### Calculated Fermi velocity and density of states near the Fermi level of crystals of three elements

The table collects calculated Fermi velocity and density of states near the Fermi level for 10 crystals of three elements. The method was rev-vdW-DF2, and the program CP2K 2026.2. The geometries were not relaxed with the method used here but beforehand with PBEsol.

```
crystal            mean Fermi velocity (×10⁵ m/s)  DOS within 0.2 eV of the Fermi level (states/eV per atom)
TiInRh2 (Heusler)                           2.488                                                       0.92
PtTeSe (P3m1)                               5.331                                                       0.32
HfGeN2 (P4/mmm)                             7.193                                                       0.36
ZrHfN2 (P4/mmm)                            10.552                                                       0.30
Li2CuSn (F-43m)                            10.191                                                       0.25
HfTaC2 (R-3m)                               7.578                                                       0.27
TiAl2Ag (P3m1)                              2.395                                                       0.92
HfTiN2 (P4/mmm)                             7.494                                                       0.40
TaNbN (P3m1)                                6.495                                                       0.38
AgAu2Sn (P-6m2)                             7.622                                                       0.50
```

No crystal in the table exceeds ZrHfN2 in Fermi velocity, which reaches 10.552 ×10⁵ m/s there, and none falls below TiAl2Ag, at 2.395 ×10⁵ m/s. Crystals with a higher Fermi velocity mostly have a lower density of states near the Fermi level. An exception is AgAu2Sn: its Fermi velocity is higher than that of PtTeSe (7.622 ×10⁵ m/s against 5.331 ×10⁵ m/s), yet its density of states near the Fermi level is higher (0.50 states/eV per atom against 0.32 states/eV per atom). The mean Fermi velocity is 4.126 ×10⁵ m/s for the 3 crystals that contain titanium and 7.852 ×10⁵ m/s for the rest of the table.